## Computed lattice parameter a and entropy at 298 K of crystals of space group Im-3m that contain rhodium

Covered here: 9 crystals of space group Im-3m that contain rhodium, each with its lattice parameter a and entropy at 298 K as calculated by PBEsol in VASP 6.6.1.

| crystal | a (Å) | entropy at 298 K (J/(K·mol of atoms)) |
|---|---|---|
| Sc4Ag3Rh | 6.661 | 40.2 |
| Sc4AgRh3 | 6.467 | 34.3 |
| Mg4AuRh3 | 6.229 | 30.4 |
| Al4RhIr3 | 5.973 | 26.5 |
| Al4Rh3Ir | 5.954 | 25.5 |
| Zn3AlRh4 | 5.946 | 30.1 |
| ZnAl3Rh4 | 5.941 | 26.2 |
| Al4NiRh3 | 5.906 | 25.9 |
| Al4Ni3Rh | 5.799 | 26.4 |

Across the table, lattice parameter a mostly increases along with entropy at 298 K, so a higher entropy at 298 K tends to mean a larger lattice parameter a. Al4Ni3Rh and Al4Rh3Ir run against this tendency: Al4Ni3Rh has the higher entropy at 298 K of the two (26.4 J/(K·mol of atoms) against 25.5 J/(K·mol of atoms)), yet its lattice parameter a is smaller (5.799 Å against 5.954 Å). Crystals that contain aluminium, 6 in all, reach a mean lattice parameter a of 5.920 Å. The remaining ones come to 6.452 Å.